Runs with PBEsol in the unnamed plane-wave code give the volume per atom and minimum optical phonon frequency of 13 crystals of space group Imm2 that contain nitrogen shown below.

```
crystal	volume per atom (Å³)	min. optical phonon at Γ (cm⁻¹)
Sc3GaInN5	11.1	25
AlGa2SbN2	17.1	45
Hf3Ge3N8	11.9	74
Ga2In3N5	13.7	81
Ga2BiN3	13.8	82
AlGa2AsN2	14.2	102
AlB2PN2	13.1	113
Ga2InN3	12.6	125
Al2Ga3N5	11.0	131
TiMo3N2	11.7	153
VWN2	9.2	247
VMoN2	9.1	273
TaVN2	9.6	286
```

Across the table, minimum optical phonon frequencies and volumes per atom mostly move in opposite directions. Not every pair follows the rule. The minimum optical phonon frequency of AlGa2AsN2 is higher than that of Sc3GaInN5, 102 cm⁻¹ against 25 cm⁻¹, yet its volume per atom, 14.2 Å³, is larger than that of Sc3GaInN5, 11.1 Å³. Of all entries, VMoN2 shows the smallest volume per atom, 9.1 Å³, and AlGa2SbN2 the largest volume per atom, 17.1 Å³.